**Crystals of the Cu3Au type: net spin moment per atom and volume per atom**

The table below lists the net spin moment per atom and volume per atom of 8 crystals of the Cu3Au type. I calculate all values with TPSS in VASP.

| crystal | net moment per atom (μB) | volume per atom (Å³) |
|---|---|---|
| FeCo3 | 1.876 | 10.821 |
| MnNi3 | 1.226 | 10.972 |
| FeNi3 | 1.197 | 10.749 |
| FePd3 | 1.089 | 14.324 |
| MnPt3 | 1.072 | 14.861 |
| MnZn3 | 0.651 | 13.180 |
| Ni3Pt | 0.634 | 11.869 |
| TiAg3 | 0.537 | 17.436 |

I see a tendency for the net spin moment per atom to be smaller in crystals whose volume per atom is larger. Against this tendency, FePd3 has a larger volume per atom than Ni3Pt (14.324 Å³ against 11.869 Å³) and yet a larger net spin moment per atom (1.089 μB against 0.634 μB). TiAg3 has the largest volume per atom in the table, 17.436 Å³, and FeNi3 the smallest, 10.749 Å³. Compare FeCo3 and FeNi3. Their volume per atom is nearly equal, 10.821 Å³ against 10.749 Å³, yet the net spin moment per atom is 1.876 μB for the one and 1.197 μB for the other.